This table reports the effective hole mass, minimum direct gap and effective electron mass of 10 crystals that contain oxygen, calculated with PW91 using VASP 6.6.1. Structural relaxation had been carried out separately with PBE, prior to the calculations reported here. The column of mean atomic masses is derived from the formulas rather than computed.

```
crystal	structure	hole mass (mₑ)	minimum direct gap (eV)	electron mass (mₑ)	mean atomic mass (u)
Cd2Sb2O7	C2/m	2.2	1.429	0.2	52.76
CsYSO	Pmm2	0.9	1.503	0.4	67.47
SnSiO4	Cmmm	1.4	1.854	0.3	35.13
Ba2ZrTiO6	P4/mmm	1.3	2.267	0.6	50.97
CaSnO2	R3m	1.6	2.369	1.5	47.70
Li2TaAsO6	R3	2.3	3.152	0.7	36.57
Al3InO6	Cm	2.9	3.336	0.3	29.18
Cd2P2O7	C2/m	1.6	3.389	0.4	36.25
HfO2	P2_1/c	2.5	4.060	1.5	70.16
CaSO4	Pmn2_1	3.9	5.955	0.5	22.69
```

Among these crystals, CaSO4 has the largest effective hole mass, 3.9 mₑ, and CsYSO the smallest effective hole mass, 0.9 mₑ. Crystals with a larger minimum direct gap tend to have a larger effective hole mass as well. An exception is Ba2ZrTiO6: its minimum direct gap (2.267 eV) is larger than that of Cd2Sb2O7 (1.429 eV), yet its effective hole mass, 1.3 mₑ, is smaller than that of Cd2Sb2O7 (2.2 mₑ). Despite nearly equal minimum direct gap (3.336 eV for Al3InO6, 3.389 eV for Cd2P2O7), these two crystals differ clearly in effective hole mass (2.9 mₑ and 1.6 mₑ).